**Worked example: maximum gap near the Fermi level and distance to the site's neighbours of point defects in crystals that contain sulfur**

The table below lists the calculated maximum gap near the Fermi level and distance to the site's neighbours of 16 point defects in crystals that contain sulfur, obtained with PBE in the unnamed code.

| crystal | crystal structure | defect | max. gap near the Fermi level (eV) | mean distance to neighbours (Å) |
|---|---|---|---|---|
| MgS | rock salt | As-doped, cell of 32 atoms | 2.1 | 2.673 |
| GeS | – | Pb-doped, sheet, cell of 32 atoms | 1.7 | 2.755 |
| Zn2SeS | P3m1 | 11.1% I, +1% biaxial strain in the (0001) plane | 1.4 | 2.799 |
| Al2HgS4 | P-42m | 6.25% Cl | 1.1 | 2.647 |
| MnZnS2 | Cm | Al-doped, cell of 32 atoms | 1.1 | 2.297 |
| Ga4In2SeS5 | – | Ge-doped, sheet, cell of 36 atoms | 0.9 | 2.552 |
| MoS2 | – | Sb-doped, sheet, cell of 36 atoms | 0.7 | 2.590 |
| Hg3S2Cl2 | I2_13 | 12.5% Se | 0.6 | 2.797 |
| CuInS2 | P6_3/mmc | Zn-doped, cell of 32 atoms | 0.6 | 2.153 |
| Zn4Cd2Te3S3 | Cm | P-doped, cell of 36 atoms | 0.5 | 2.361 |
| Cd5Se4S | Imm2 | 12.5% Br | 0.4 | 2.945 |
| NbAu3Se3S | R3m | Mo-doped, cell of 32 atoms | 0.4 | 2.440 |
| MnS | R-3m | Sb-doped, cell of 28 atoms | 0.4 | 2.750 |
| Ge4Te3S | Cm | Cl-doped, cell of 32 atoms | 0.4 | 2.874 |
| AlCuSeS | Cm | 25% Cl, −2.25% biaxial strain in the (11-20) plane | 0.3 | 2.889 |
| Rb4Ni3Pd3S8 | C2 | Cr-doped, cell of 36 atoms | 0.3 | 2.374 |

For this set, knowing distance to the site's neighbours tells us little about maximum gap near the Fermi level. Reading down the column, Cd5Se4S with 12.5% Br has the largest distance to the site's neighbours, 2.945 Å, and Zn-doped CuInS2 the smallest, 2.153 Å. Similar distance to the site's neighbours does not guarantee similar maximum gap near the Fermi level, as As-doped MgS (2.673 Å, 2.1 eV) and Al2HgS4 with 6.25% Cl (2.647 Å, 1.1 eV) show.